Calculated lattice parameter c, minimum optical phonon frequency and maximum zone-centre phonon frequency without LO shift for crystals of the WC type

This table holds calculated lattice parameter c, minimum optical phonon frequency and maximum zone-centre phonon frequency without LO shift for 10 crystals of the WC type. The method is HSE06, and the program is the unnamed code.

```
crystal   c (Å)  min. optical phonon at Γ (cm⁻¹)  max. phonon at Γ, no LO shift (cm⁻¹)
TiC      2.6752                           -180.9                                   413
CuAg     4.5010                             80.3                                   184
HfSe     3.6090                            217.0                                   221
ZrSe     3.6058                            238.4                                   245
TiSe     3.3611                            266.1                                   301
VSe      3.2196                            318.3                                   324
MoP      3.1730                            421.4                                   423
NbC      2.8444                            484.8                                   516
TaC      2.8551                            504.6                                   512
NbN      2.8593                            550.6                                   562
```

Crystals with a higher minimum optical phonon frequency mostly have a higher maximum zone-centre phonon frequency without LO shift too. Compare ZrSe and TiC. The minimum optical phonon frequency of ZrSe is higher, 238.4 cm⁻¹ against -180.9 cm⁻¹, but its maximum zone-centre phonon frequency without LO shift is lower: 245 cm⁻¹ against 413 cm⁻¹. One thing to read off this table: a negative frequency here is an imaginary frequency written with a minus sign. Where one appears, the structure is not stable in this form.